Crystals of space group P3m1: elastic constant C12, lattice parameter a and minimum direct gap

For 13 crystals of space group P3m1, the elastic constant C12, lattice parameter a and minimum direct gap were calculated with r2SCAN+rVV10 in the unnamed code. The values are given below.

| crystal | C12 (GPa) | a (Å) | minimum direct gap (eV) |
|---|---|---|---|
| AlGa5N6 | 137.90 | 3.1637 | 2.615 |
| In3As2P | 43.62 | 4.2545 | 0.374 |
| Cd2TeSe | 40.26 | 4.4590 | 0.643 |
| Cd2AsI | 36.93 | 4.4844 | 0.153 |
| Al4Se3S | 28.67 | 3.7010 | 2.719 |
| Zr2SeS3 | 27.77 | 3.7023 | 1.368 |
| Hf2SeS3 | 27.76 | 3.6600 | 1.708 |
| Pb3TeSeS | 27.52 | 4.3777 | 0.741 |
| Al4TeSe2S | 26.49 | 3.7875 | 1.899 |
| GaIn3Se3S | 26.14 | 3.9115 | 0.903 |
| In4Se3S | 24.73 | 3.9806 | 0.918 |
| Ga3InTeSe3 | 24.03 | 3.8986 | 0.850 |
| Pb3I5Br | 10.98 | 4.5419 | 2.512 |

The elastic constant C12 ranges from 10.98 GPa for Pb3I5Br to 137.90 GPa for AlGa5N6. No clear relation between the elastic constant C12 and the lattice parameter a is seen in this table.